For 13 films with (001) faces, the work function, density of states near the Fermi level and surface energy were calculated with PBEsol, using the unnamed code, and are given in the following table.

```
crystal	crystal structure	film	work function (eV)	DOS within 0.2 eV of the Fermi level (states/eV per atom)	surface energy (J/m²)
Zr2Cu(001)	I4/mmm	5.5 Å	3.80	2.00	2.2
ThPd(001)	Pnma	5.8 Å	3.15	1.40	1.5
AlPd8(001)	I4/mmm	3.9 Å	5.12	1.39	1.9
V3Cu2(001)	I4/mmm	20.6 Å	4.64	0.87	2.3
AlW2(001)	Fmmm	19.6 Å	5.65	0.72	3.9
ThN(001)	rock salt	10.2 Å	2.18	0.55	1.3
PtBi2(001)	Pa-3	13.4 Å	3.95	0.40	0.7
Al4Ni3(001)	C2/m	18.6 Å	4.80	0.39	2.3
TaSi2(001)	I4/mmm	8.2 Å	4.15	0.38	2.2
MgAl2Cu(001)	Cmcm	14.1 Å	4.29	0.38	1.6
ZrN(001)	rock salt	15.9 Å	2.35	0.34	1.6
PtIrSi2(001)	P2_1/m	12.1 Å	4.71	0.31	2.2
NiB(001)	Cmcm	10.4 Å	5.30	0.28	2.8
```

Within this table, the work function and the density of states near the Fermi level show no clear relation. The highest density of states near the Fermi level in the table belongs to Zr2Cu(001), with 2.00 states/eV per atom, and the lowest to NiB(001), with 0.28 states/eV per atom.